In this example, UPET and PET-OMat-S were used to calculate the density and volume per atom for 20 crystals of space group P6_3/m, and the results are collected in the table below. The column with the mean atomic mass is worked out from the formula and is not an output of the calculations.

| crystal | density (g/cm³) | volume per atom (Å³) | mean atomic mass (u) |
|---|---|---|---|
| LaI3 | 5.21 | 41.400 | 129.90 |
| TlFe3Te3 | 7.39 | 24.218 | 107.82 |
| Ge3N4 | 5.12 | 12.703 | 39.13 |
| Sr3CrN3 | 4.17 | 20.280 | 50.98 |
| Si3Sb4 | 4.11 | 32.968 | 81.61 |
| InMo3Se3 | 6.61 | 22.964 | 91.37 |
| LaH3O3 | 4.33 | 10.396 | 27.13 |
| Ti3Se4 | 5.00 | 21.821 | 65.64 |
| Si3N4 | 3.13 | 10.616 | 20.04 |
| DyH3O3 | 5.77 | 8.780 | 30.50 |
| Ge3P4 | 3.36 | 24.121 | 48.83 |
| CeH3O3 | 4.45 | 10.178 | 27.31 |
| V3S4 | 3.99 | 16.710 | 40.15 |
| Li2CO3 | 2.20 | 9.301 | 12.31 |
| Ge3As4 | 4.45 | 27.573 | 73.94 |
| Mg3Ge | 2.87 | 21.032 | 36.39 |
| LaF3 | 4.83 | 16.853 | 48.98 |
| Ce3TaCl3O6 | 6.49 | 15.815 | 61.82 |
| LaBr3 | 4.87 | 32.253 | 94.66 |
| Ca3FeN3 | 3.21 | 16.118 | 31.16 |

Among these crystals, LaI3 has the largest volume per atom (41.400 Å³). The smallest value, 8.780 Å³, is found for DyH3O3. Next, compare mean atomic mass and volume per atom. In this table, a higher mean atomic mass usually goes along with a larger volume per atom.

Not every pair follows it. Compare Ce3TaCl3O6 and Mg3Ge: the mean atomic mass of Ce3TaCl3O6 is 61.82 u, that of Mg3Ge is 36.39 u, but for the volume per atom we find 15.815 Å³ for Ce3TaCl3O6 and 21.032 Å³ for Mg3Ge, so the volume per atom of Ce3TaCl3O6 is smaller. Likewise, comparing TlFe3Te3 and Si3Sb4 shows that the tendency does not always hold. The mean atomic mass is higher for TlFe3Te3 (107.82 u) than for Si3Sb4 (81.61 u), but the volume per atom is smaller for TlFe3Te3 (24.218 Å³) than for Si3Sb4 (32.968 Å³). On average, the volume per atom is 10.894 Å³ for the 5 crystals that contain oxygen and 22.775 Å³ for the remaining ones.